Calculations with PBE in VASP 6.6.1 provided the formation energy, volume per atom and net spin moment per atom outside the frozen 4f shells of 10 crystals that contain praseodymium, which are summarized in the table below.

```
crystal	structure	formation energy (eV/atom)	volume per atom (Å³)	net moment per atom, without frozen 4f (μB)
Pr3Zn2Fe6	Im-3m	0.04	17.47	1.1
LaPrMn4Si4	P4/mmm	-0.54	16.91	0.7
Pr2Fe3B4C2	C2/c	-0.10	10.89	0.2
Pr3MnZn10	Pmmm	-0.18	20.53	0.2
PrZn6Ni6	Immm	-0.28	13.90	0.0
PrCrRe3Si2	Pnnm	-0.35	16.63	0.0
PrCd4Co	Pmma	-0.11	22.20	0.0
PrMnCu10	Cmmm	-0.04	14.19	0.0
PrVGe3	P6_3/mmc	-0.50	19.32	0.0
PrNiRhGe9	C2/c	-0.14	19.72	0.0
```

The largest volume per atom in the table belongs to PrCd4Co, at 22.20 Å³, and the smallest to Pr2Fe3B4C2, at 10.89 Å³. For these crystals, knowing the formation energy says little about the volume per atom.